Table of calculated elastic constant C44 and lattice parameter a: crystals with the wurtzite structure

Listed below are 8 crystals with the wurtzite structure together with their elastic constant C44 and lattice parameter a. Each value comes from a calculation with PBE+D3(BJ) in CP2K.

| crystal | C44 (GPa) | a (Å) |
|---|---|---|
| AlN | 115.6 | 3.105 |
| InN | 45.6 | 3.571 |
| ZnS | 26.7 | 3.803 |
| AlP | 38.4 | 3.844 |
| AlAs | 32.2 | 3.998 |
| InP | 25.1 | 4.169 |
| ZnTe | 18.4 | 4.309 |
| InSb | 15.4 | 4.629 |

In most cases, a larger lattice parameter a goes together with a lower elastic constant C44. Compare AlP and ZnS: the lattice parameter a is larger for AlP (3.844 Å as opposed to 3.803 Å), yet the elastic constant C44 of AlP is higher, at 38.4 GPa against 26.7 GPa. At the upper end of the elastic constant C44 values is AlN, with 115.6 GPa. At the lower end is InSb, with 15.4 GPa. The 3 crystals that contain aluminium have a mean elastic constant C44 of 62.1 GPa. For the others, the mean is 26.2 GPa.